Crystals that contain lithium and their calculated density, Young's modulus and bulk modulus

Below are calculated values of the density, Young's modulus and bulk modulus for 7 crystals that contain lithium, obtained with PET-OMat-S in UPET.

```
crystal,structure,density (g/cm³),Young's modulus (GPa),bulk modulus (GPa)
LiIn2H6,P321,3.73,25.14,29.83
LiInSe2,I-42d,4.29,35.14,30.87
LiY2ZnIn2,P-6m2,5.69,73.94,52.37
LiMgHgPd,F-43m,8.07,40.14,70.03
LiFeAsO4,Pnma,4.10,98.29,78.30
Li3PdRu3O8,R-3m,5.96,66.33,100.75
Li3PdPt6,Pm,14.73,168.49,148.76
```

Across the table, the density ranges from 3.73 g/cm³ for LiIn2H6 to 14.73 g/cm³ for Li3PdPt6. The density and the bulk modulus broadly rise together: a higher density usually comes with a higher bulk modulus. LiY2ZnIn2 and LiFeAsO4 run against this tendency. Although the density of LiY2ZnIn2 is higher, 5.69 g/cm³ as against 4.10 g/cm³, its bulk modulus (52.37 GPa) is lower than that of LiFeAsO4 (78.30 GPa). Taken as a group, the 3 crystals that contain palladium average 9.59 g/cm³ in density, against 4.45 g/cm³ for all other entries.